Here are 13 crystals of space group R-3m, and for each one we've got the Young's modulus, minimum optical phonon frequency and basal-plane thermal expansion coefficient at 300 K, computed with PBEsol using VASP.

| crystal | Young's modulus (GPa) | min. optical phonon at Γ (cm⁻¹) | basal-plane thermal expansion coefficient at 300 K (×10⁻⁶/K) |
|---|---|---|---|
| K4CdAs2 | 20.2 | 37.29 | 35 |
| PbSnS2 | 85.0 | 47.71 | 22 |
| KBiS2 | 61.7 | 72.18 | 18 |
| Ca2PI | 57.4 | 70.88 | 16 |
| Al2AsP | 126.2 | 138.61 | 16 |
| NaScSe2 | 73.5 | 129.49 | 15 |
| RbScSe2 | 66.0 | 76.64 | 15 |
| CaMgO2 | 213.6 | 209.03 | 12 |
| ScGaIn2N4 | 268.8 | 88.93 | 12 |
| NaScO2 | 184.3 | 167.91 | 10 |
| TiCrC2 | 515.9 | 176.94 | 10 |
| GaCuO2 | 164.0 | 130.58 | 9 |
| Al4C3 | 278.6 | 167.81 | 5 |

TiCrC2 has the highest Young's modulus here, 515.9 GPa. At the other end is K4CdAs2, with 20.2 GPa. There's a general trend here: the higher the Young's modulus, the higher the minimum optical phonon frequency, more or less. It doesn't hold for ScGaIn2N4 compared with Al2AsP. Its Young's modulus is higher (268.8 GPa against 126.2 GPa), yet its minimum optical phonon frequency, at 88.93 cm⁻¹, is lower than that of Al2AsP, at 138.61 cm⁻¹.